The following table gives calculated values of the c-axis phonon-limited resistivity at 300 K and elastic constant C33 for 15 crystals that contain nitrogen. All calculations were carried out with PBEsol in the unnamed plane-wave code.

\begin{tabular}{lrrr}
\hline
crystal & structure & c-axis phonon-limited resistivity at 300 K (μΩ cm) & C33 (GPa) \\
\hline
TiNbN2 & P-3m1 & 31.62 & 646 \\
HfTi2CN2 & P3m1 & 20.65 & 499 \\
Zr2Mo3N5 & P-6m2 & 151.51 & 688 \\
TaNb2CN2 & P3m1 & 61.85 & 826 \\
TaMoN2 & P-6 & 36.47 & 658 \\
Nb3VCN3 & P3m1 & 59.61 & 809 \\
ZrHfNb2N4 & P-6m2 & 17.91 & 601 \\
Zr2HfN3 & I4/mmm & 17.54 & 600 \\
ZrNb3N4 & P-6m2 & 75.86 & 651 \\
TaNb2CN2 & P-6m2 & 79.45 & 823 \\
ZrTaN2 & P-6m2 & 13.22 & 590 \\
WMo3N4 & P-3m1 & 47.22 & 820 \\
ScTiN2 & R-3m & 12.44 & 504 \\
VW3CN3 & P3m1 & 34.31 & 791 \\
Zr2HfTiN4 & I-4m2 & 19.04 & 599 \\
\hline
\end{tabular}

Where the c-axis phonon-limited resistivity at 300 K was higher, the elastic constant C33 was mostly higher too. One exception was HfTi2CN2: its c-axis phonon-limited resistivity at 300 K was higher than that of Zr2HfN3 (20.65 μΩ cm against 17.54 μΩ cm), yet its elastic constant C33, 499 GPa, was lower than the 600 GPa of Zr2HfN3. The tendency was likewise broken by Zr2Mo3N5 when set beside TaNb2CN2 (P3m1). Its c-axis phonon-limited resistivity at 300 K was higher, 151.51 μΩ cm as opposed to 61.85 μΩ cm for TaNb2CN2 (P3m1), while its elastic constant C33 was lower, 688 GPa as opposed to 826 GPa. Of all the crystals listed, Zr2Mo3N5 had the highest c-axis phonon-limited resistivity at 300 K and ScTiN2 the lowest.